Let me start with what is in the table: 7 crystals that contain yttrium and their mean nearest-neighbour distance and band gap, each value from a CP2K calculation with PBE.

```
crystal  structure  mean nearest-neighbour distance (Å)  band gap (eV)
YVO4        I4_1/a                                1.842           2.70
YAl3N4        C2/m                                2.061           1.45
YN       NiAs type                                2.477           0.24
YNbS2O2      P-4m2                                2.340           0.16
YHg      CsCl type                                3.233           0.00
YIr2Si2     I4/mmm                                2.550           0.00
YCu2PS2     I4/mmm                                2.487           0.00
```

Most of the time, the crystal with the larger mean nearest-neighbour distance is the one with the smaller band gap. One exception is YN against YNbS2O2: YN has the larger mean nearest-neighbour distance (2.477 Å against 2.340 Å), yet its band gap is larger, 0.24 eV against 0.16 eV.